## Computed values for point defects in crystals that contain tin: gap between filled and empty levels and defect formation energy

Here is what I got for 9 point defects in crystals that contain tin. The table lists their gap between filled and empty levels and defect formation energy, all calculated with PBE in CP2K.

```
crystal        crystal structure                                             defect  gap between filled and empty levels (eV)  defect formation energy (eV)
Hf4Si2GeSnO16              P-4m2  Sn-on-Hf antisite (site 3 of 3), cell of 24 atoms                                     2.514                          7.37
SnS2                           –          S-on-Sn antisite, sheet, cell of 36 atoms                                     1.445                          3.09
SnBiSbTe4                      –         Bi-on-Sb antisite, sheet, cell of 28 atoms                                     0.739                         -0.26
Si4SnC5                    I-4m2                       Sn vacancy, cell of 49 atoms                                     0.730                          2.83
CdSnCl6                        –         Cl-on-Sn antisite, sheet, cell of 32 atoms                                     0.130                          7.26
Ba3Hf2SnO9                 P-3m1         Ba vacancy (site 2 of 2), cell of 29 atoms                                     0.000                          8.53
Hf3SnO8                    P-43m                  Cu interstitial, cell of 25 atoms                                     0.000                          4.98
SnC                       P6_3mc          C vacancy (site 1 of 2), cell of 31 atoms                                     0.000                          1.99
Cs2SnCl6                   Fm-3m                   H interstitial, cell of 37 atoms                                     0.000                          0.83
```

As far as I can tell, the gap between filled and empty levels doesn't follow the defect formation energy here, in either direction. The Ba vacancy in Ba3Hf2SnO9 has the highest defect formation energy in the table at 8.53 eV, and the Bi-on-Sb antisite in SnBiSbTe4 has the lowest defect formation energy at -0.26 eV. Taking only the 3 crystals that contain oxygen, the average defect formation energy is 6.96 eV. The remaining crystals average 2.62 eV. The Sn-on-Hf antisite in Hf4Si2GeSnO16 and the Cl-on-Sn antisite in CdSnCl6 have nearly the same defect formation energy (7.37 eV and 7.26 eV), but their gap between filled and empty levels differs clearly: 2.514 eV against 0.130 eV.